## Surface energy and mean nearest-neighbour distance of selected films with (010) faces that contain oxygen

Below, 8 films with (010) faces that contain oxygen with their surface energy and mean nearest-neighbour distance, each value calculated at the SevenNet-0 level in SevenNet.

```
crystal	crystal structure	film	surface energy (J/m²)	mean nearest-neighbour distance (Å)
ZrHf2TiO8(010)	Cmm2	3.4 Å	1.66	1.9892
GeO2(010)	Pbcn	13.5 Å	1.17	1.8628
Ge2N2O(010)	Cc	5.4 Å	1.01	1.8409
TaAlO4(010)	Pbcn	5.6 Å	0.72	1.8117
ZnCdO2(010)	Pmc2_1	12.0 Å	0.69	2.0303
YTaO4(010)	P2/c	11.1 Å	0.63	1.9736
TiNbO4(010)	Cmmm	10.1 Å	0.61	1.9505
NbFeO4(010)	Cmmm	6.7 Å	0.26	1.9684
```

I see no consistent connection between mean nearest-neighbour distance and surface energy in these data. The largest mean nearest-neighbour distance in the table belongs to ZnCdO2(010) (2.0303 Å), the smallest to TaAlO4(010) (1.8117 Å).